### Computed formation energy, lattice thermal conductivity at 300 K and lattice parameter a for crystals of space group P3m1 that contain phosphorus

This table gives calculated formation energy, lattice thermal conductivity at 300 K and lattice parameter a for 10 crystals of space group P3m1 that contain phosphorus. The calculations used PET-MAD-S 1.6 and were run in UPET 0.3.1.

\begin{tabular}{lrrr}
\hline
crystal & formation energy (eV/atom) & lattice thermal conductivity at 300 K (W/(m K)) & a (Å) \\
\hline
ScAlP2 & -0.881 & 13 & 4.0232 \\
AlBPN & -0.630 & 194 & 3.1639 \\
AlGa2InP4 & -0.505 & 39 & 3.9246 \\
Al2GaSbP2 & -0.486 & 30 & 4.0141 \\
AlInAsP & -0.485 & 35 & 4.0812 \\
AlIn2AsP2 & -0.453 & 33 & 4.1161 \\
Ga2InAs2P & -0.399 & 17 & 4.0540 \\
Al2BAsP2 & -0.398 & 60 & 3.7069 \\
AlIn2SbP2 & -0.339 & 29 & 4.1898 \\
In6SbAs3P2 & -0.324 & 11 & 4.2973 \\
\hline
\end{tabular}

Crystals with a larger lattice parameter a generally have a lower lattice thermal conductivity at 300 K. Compared with ScAlP2, AlIn2AsP2 has a larger lattice parameter a (4.1161 Å versus 4.0232 Å) but a higher lattice thermal conductivity at 300 K (33 W/(m K) versus 13 W/(m K)), contrary to the general pattern. For the 6 crystals that contain indium, the mean lattice thermal conductivity at 300 K comes to 27 W/(m K), whereas the other crystals average 74 W/(m K).